We look at 18 point defects in crystals that contain silicon. The table gives their change in volume per atom and distance to the site's neighbours. The values were calculated in UPET 0.3.1 with PET-OMat-S.

```
crystal	crystal structure	defect	change in volume (%)	mean distance to neighbours (Å)
SiO2	P3_121	16.7% Sb	6.7	2.004
MnSi2O5	C2/c	Al-doped, cell of 32 atoms	3.0	1.748
Si3Ge3N8	P-6	12.5% O	3.0	1.942
Ge2SiN4	P2_1/m	12.5% O	2.9	1.933
W4Si5Ge3	Amm2	Sn-doped, cell of 24 atoms	2.1	2.773
SiGe3	Cm	Sb-doped, cell of 32 atoms	1.8	2.635
Si4Ge3Sn5	P3m1	Sb-doped, cell of 36 atoms	1.6	2.785
Si4GeSnC4	R3m	8.33% B	1.5	2.002
Si2GeSn	P-4m2	25% Mg, +2% biaxial strain in the (001) plane	1.2	2.603
SiGe	P3m1	Al-doped, cell of 36 atoms	0.8	2.473
SiC	P6_3mc	Al-doped, cell of 48 atoms	0.8	1.986
Si3Ge5	R3m	P-doped, cell of 32 atoms	0.0	2.453
HfTiSi2	Pmc2_1	12.5% Ta	0.0	2.715
TiFe4Si3	P4/mmm	P-doped, cell of 32 atoms	-0.1	2.366
MoSi2C3	P3m1	P-doped, cell of 48 atoms	-0.5	1.833
ZrTiSi2	Pmc2_1	12.5% Nb	-1.0	2.721
Si3Ge	P2_1/m	25% P	-1.4	2.401
Si4Ge5Sn	Cm	B-doped, cell of 30 atoms	-2.9	2.154
```

Of all the crystals, SiO2 with 16.7% Sb has the largest change in volume per atom. It is 6.7 %. At the other end stands B-doped Si4Ge5Sn, with −2.9 %. Compare the change in volume per atom with the distance to the site's neighbours. No clear pattern appears.